# Band gaps of crystals of space group C2/m: calculated values

We calculated the band gaps of 7 crystals of space group C2/m using LDA as implemented in GPAW. The table below collects the values. All crystal structures had been relaxed beforehand using HSE06. No calculation was needed for the mean atomic mass, which followed from each formula.

| crystal | mean atomic mass (u) | band gap (eV) |
|---|---|---|
| SiO2 | 20.0 | 5.822 |
| Mg2TiGeO6 | 26.5 | 2.306 |
| Sc5GaN6 | 31.5 | 0.341 |
| AlWO4 | 45.8 | 1.040 |
| BaW2O6 | 66.8 | 1.240 |
| CdSn5S6 | 74.9 | 0.149 |
| Sn2Te5 | 125.1 | 0.532 |

Where the band gap was larger, the mean atomic mass was usually lower. One exception was BaW2O6 compared with Sc5GaN6. Its band gap was larger, at 1.240 eV versus 0.341 eV, but its mean atomic mass, at 66.8 u, was higher than the 31.5 u of Sc5GaN6. The 4 crystals that contain oxygen had a mean band gap of 2.602 eV, the rest one of 0.341 eV. Band gaps calculated with LDA are usually smaller than measured ones.